**Table of elastic constant C13, elastic constant C12, elastic constant C11 and mean nearest-neighbour distance: crystals that contain barium**

Calculated values of elastic constant C13, elastic constant C12, elastic constant C11 and mean nearest-neighbour distance are given below for 11 crystals that contain barium. All calculations used SevenNet-0 and were run in SevenNet.

```
crystal,structure,C13 (GPa),C12 (GPa),C11 (GPa),mean nearest-neighbour distance (Å)
BaFe2AsP,I4mm,46,33.2,138.45,2.455
BaAlGaH2O3,P-62c,47,84.6,125.04,1.951
Ba2HgPdO4,P4/mmm,27,42.0,119.15,2.217
BaFeCO2,P4/mmm,51,115.6,143.87,2.144
BaSr2Nb3O9,P4/mmm,101,101.7,309.14,2.216
BaZrO2F2,R3m,86,117.4,134.48,2.239
BaLaNi2O6,P4/mmm,87,85.9,205.72,2.116
BaCaF4,R-3m,45,56.4,80.30,2.457
BaZrS3,P6_3/mmc,19,35.9,68.70,2.753
BaCaCd2O4,P4/mmm,15,122.5,198.56,2.333
BaCaV2O6,P4/mmm,132,119.2,171.27,2.098
```

The data suggest that the mean nearest-neighbour distance is generally smaller for crystals with a higher elastic constant C13. Compare BaSr2Nb3O9 with BaAlGaH2O3: elastic constant C13 101 GPa against 47 GPa, mean nearest-neighbour distance 2.216 Å against 1.951 Å. Here the higher elastic constant C13 comes with a larger mean nearest-neighbour distance, contrary to the tendency. BaFe2AsP and Ba2HgPdO4 are a further exception: BaFe2AsP has the higher elastic constant C13 (46 GPa against 27 GPa), yet its mean nearest-neighbour distance, at 2.455 Å, is larger than that of Ba2HgPdO4 at 2.217 Å. Of the crystals listed, BaZrS3 has the largest mean nearest-neighbour distance (2.753 Å) and BaAlGaH2O3 the smallest (1.951 Å).